# Ionisation energy, electron affinity and band gap of single layers

Below are 12 single layers. We calculated their ionisation energy, electron affinity and band gap with PW91, using GPAW 26.7.0. Structure relaxation was a separate step. It used another method, PBEsol.

```json
[
  {"crystal": "CaMg2Br6", "ionisation energy (eV)": 7.43, "electron affinity (eV)": 2.749, "band gap (eV)": 4.678},
  {"crystal": "InBr", "ionisation energy (eV)": 4.93, "electron affinity (eV)": 2.567, "band gap (eV)": 2.366},
  {"crystal": "MgCdI4", "ionisation energy (eV)": 6.30, "electron affinity (eV)": 3.955, "band gap (eV)": 2.349},
  {"crystal": "AgBiCl4", "ionisation energy (eV)": 6.05, "electron affinity (eV)": 4.530, "band gap (eV)": 1.521},
  {"crystal": "BiSbTe3", "ionisation energy (eV)": 4.96, "electron affinity (eV)": 4.114, "band gap (eV)": 0.844},
  {"crystal": "BiSb3S6", "ionisation energy (eV)": 5.92, "electron affinity (eV)": 5.188, "band gap (eV)": 0.731},
  {"crystal": "BiSbSe3", "ionisation energy (eV)": 5.49, "electron affinity (eV)": 4.767, "band gap (eV)": 0.724},
  {"crystal": "GeSnBi4Te8", "ionisation energy (eV)": 4.94, "electron affinity (eV)": 4.295, "band gap (eV)": 0.641},
  {"crystal": "GeSnBi4S8", "ionisation energy (eV)": 5.87, "electron affinity (eV)": 5.256, "band gap (eV)": 0.610},
  {"crystal": "GeSnBi4Se8", "ionisation energy (eV)": 5.42, "electron affinity (eV)": 4.956, "band gap (eV)": 0.460},
  {"crystal": "Ti2Se3S", "ionisation energy (eV)": 6.07, "electron affinity (eV)": 5.671, "band gap (eV)": 0.400},
  {"crystal": "Hf4TeSe3S4", "ionisation energy (eV)": 5.37, "electron affinity (eV)": 4.992, "band gap (eV)": 0.374}
]
```

As a rule, a larger electron affinity comes with a smaller band gap. There may be exceptions. Not all crystals follow it. BiSb3S6 has a larger electron affinity than GeSnBi4Te8, 5.188 eV versus 4.295 eV. Its band gap, however, is larger: 0.731 eV versus 0.641 eV. GeSnBi4S8 and Hf4TeSe3S4 are also an exception. GeSnBi4S8 has the larger electron affinity (5.256 eV against 4.992 eV). But its band gap is larger: 0.610 eV against 0.374 eV.